Below are 7 point defects in crystals that contain titanium with their change in volume per atom, distance to the site's neighbours and density of states near the Fermi level. All values were calculated with HSE03 in the unnamed code.

| crystal | crystal structure | defect | change in volume (%) | mean distance to neighbours (Å) | DOS within 0.4 eV of the Fermi level (states/eV per atom) |
|---|---|---|---|---|---|
| Ti3AlC | Pm-3m | Pb-doped, cell of 40 atoms | 0.78 | 3.00 | 0.53 |
| TiRu | CsCl type | 25% Mn | −1.06 | 2.64 | 0.35 |
| TiSi2 | Fddd | 12.5% Mg | 1.78 | 2.78 | 0.30 |
| Ti2In5 | P4/mbm | Hf-doped, cell of 28 atoms | 1.18 | 3.05 | 0.53 |
| Zr3Ti3SiGe2 | P-62m | Bi-doped, cell of 54 atoms | 1.09 | 2.90 | 0.49 |
| TiN | rock salt | 6.25% Pd | 1.78 | 2.26 | 0.38 |
| Ti2AlC | P6_3/mmc | N-doped, cell of 32 atoms | −0.74 | 2.08 | 0.30 |

On the whole, crystals with a larger distance to the site's neighbours also have a higher density of states near the Fermi level, though not without exceptions. The trend breaks down for TiSi2 with 12.5% Mg and TiN with 6.25% Pd. Although TiSi2 with 12.5% Mg has the larger distance to the site's neighbours of the two (2.78 Å and 2.26 Å), its density of states near the Fermi level is lower than that of TiN with 6.25% Pd (0.30 states/eV per atom and 0.38 states/eV per atom).